Calculations with PBEsol, performed in Quantum ESPRESSO 7.5, yield the work function and mean nearest-neighbour distance of the 7 films that contain nickel listed below.

```
crystal         crystal structure                     film  work function (eV)  mean nearest-neighbour distance (Å)
NiO(101)                 P4_2/mmc                    7.3 Å                 5.1                                 1.82
NiS(11-20)                    R3m                   18.8 Å                 5.2                                 2.20
CoNiAs2(11-20)                  –   7 Å, Co at the surface                 5.0                                 2.30
NiSi(010)                    Pmmn                   14.6 Å                 4.9                                 2.31
NiPdSi2(010)               Pmc2_1                    5.8 Å                 4.3                                 2.33
MnCoNi2(110)                 Pmmm                    4.1 Å                 4.9                                 2.38
Al3Ni2(001)                     –  10 Å, Ni at the surface                 4.6                                 2.47
```

Crystals with a larger work function tend to have a smaller mean nearest-neighbour distance. A counterexample is provided by NiS(11-20) and NiO(101). The work function is 5.2 eV for NiS(11-20) and 5.1 eV for NiO(101), so that of NiS(11-20) is larger. The mean nearest-neighbour distance is 2.20 Å for NiS(11-20) and 1.82 Å for NiO(101), so that of NiS(11-20) is larger. The work function ranges from 4.3 eV for NiPdSi2(010) to 5.2 eV for NiS(11-20).